### Table of density, mean nearest-neighbour distance and net spin moment per atom for crystals of space group I4mm

The density, mean nearest-neighbour distance and net spin moment per atom in this table belong to 11 crystals of space group I4mm and result from calculations with PBE in VASP. These calculations do not tell us whether all of these crystals can be made. Some of them exist only on paper.

| crystal | density (g/cm³) | mean nearest-neighbour distance (Å) | net moment per atom (μB) |
|---|---|---|---|
| CoCuPt | 13.48 | 2.57 | 0.7 |
| NiCuRh | 9.97 | 2.54 | 0.4 |
| Zn2FeRu3Ge2 | 9.63 | 2.57 | 0.3 |
| HfInFe2Sb | 9.23 | 2.70 | 0.0 |
| HfFe2SnSb | 9.17 | 2.69 | 0.0 |
| TmFe2SiGe | 8.15 | 2.45 | 0.6 |
| LaNdCuO4 | 7.00 | 2.19 | 0.4 |
| TbRhSi3 | 6.71 | 2.49 | 1.2 |
| NaLuVO4 | 6.47 | 1.97 | 0.1 |
| RuWO5 | 4.99 | 1.87 | 0.1 |
| NaYVO4 | 4.57 | 1.99 | 0.1 |

The density ranges from 4.57 g/cm³ for NaYVO4 up to 13.48 g/cm³ for CoCuPt. As the mean nearest-neighbour distance rises, the density tends to rise too. Compare HfFe2SnSb and NiCuRh: the mean nearest-neighbour distance is 2.69 Å for HfFe2SnSb and 2.54 Å for NiCuRh, while the density is 9.17 g/cm³ and 9.97 g/cm³. So HfFe2SnSb has the larger mean nearest-neighbour distance but a lower density. The mean density is 5.76 g/cm³ for the 4 crystals that contain oxygen and 9.48 g/cm³ for the rest.